Calculated values (HISS, the unnamed code) of the net spin moment per atom and band gap for 8 crystals of four elements follow. The formula alone determines the mean atomic mass given in the table.

```
crystal               mean atomic mass (u)  net moment per atom (μB)  band gap (eV)
Gd4BiSbC4 (P4/mmm)                   100.8                      2.80           0.00
Ba2TaFeO6 (Fm-3m)                     60.7                      0.50           3.82
FeCoRuGe (F-43m)                      72.1                      1.25           0.00
Mg2ZnNiO4 (Pm)                        29.6                      0.25           3.35
Sc2Zn4FeGe2 (I4/mmm)                  61.4                      0.31           0.00
Ba2SrRuSe6 (R-3)                      93.7                      0.40           0.00
KNaMnCl6 (P312)                       36.6                      0.33           2.86
Al6Co3PtRu2 (P4/mmm)                  61.3                      0.33           0.00
```

Crystals with a higher mean atomic mass mostly have a larger net spin moment per atom as well. The tendency fails for Sc2Zn4FeGe2 and Ba2TaFeO6. Although Sc2Zn4FeGe2 has the higher mean atomic mass (61.4 u against 60.7 u), its net spin moment per atom is smaller (0.31 μB against 0.50 μB).